### Shear modulus and minimum optical phonon frequency across crystals of space group Cmc2_1

The numbers below are calculated, not measured: shear modulus and minimum optical phonon frequency for 12 crystals of space group Cmc2_1, obtained with MACE-MPA-0 in MACE 0.3.16.

```
crystal,shear modulus (GPa),min. optical phonon at Γ (cm⁻¹)
RuMo2N3,136.26,59
ZrHf3Si4,104.12,90
Si2N2O,93.40,165
MoAsP,91.66,124
ZrTi3Si4,86.82,120
AlGaInN3,81.77,84
Ge3N2O3,68.09,74
Al3As2P,35.82,89
Li2PbO3,29.21,76
Sr2YInSe5,20.11,39
Ca2YInSe5,17.59,34
BaCa2Bi2,15.70,43
```

As a rough rule, crystals with a higher minimum optical phonon frequency here also tend to have a higher shear modulus, though not in every case. For ZrTi3Si4 and RuMo2N3, the minimum optical phonon frequency is 120 cm⁻¹ and 59 cm⁻¹, and the shear modulus is 86.82 GPa and 136.26 GPa. Here the crystal with the higher minimum optical phonon frequency has the lower shear modulus, against the tendency. Another exception: MoAsP has a higher minimum optical phonon frequency than ZrHf3Si4 (124 cm⁻¹ against 90 cm⁻¹), but its shear modulus is lower, 91.66 GPa compared with 104.12 GPa. The shear modulus ranges from 15.70 GPa for BaCa2Bi2 up to 136.26 GPa for RuMo2N3. The mean shear modulus is 94.88 GPa for the 4 crystals that contain nitrogen and 50.13 GPa for all the others. The minimum optical phonon frequency hardly separates ZrHf3Si4 (90 cm⁻¹) from Al3As2P (89 cm⁻¹), but the shear modulus does: 104.12 GPa for the first and 35.82 GPa for the second.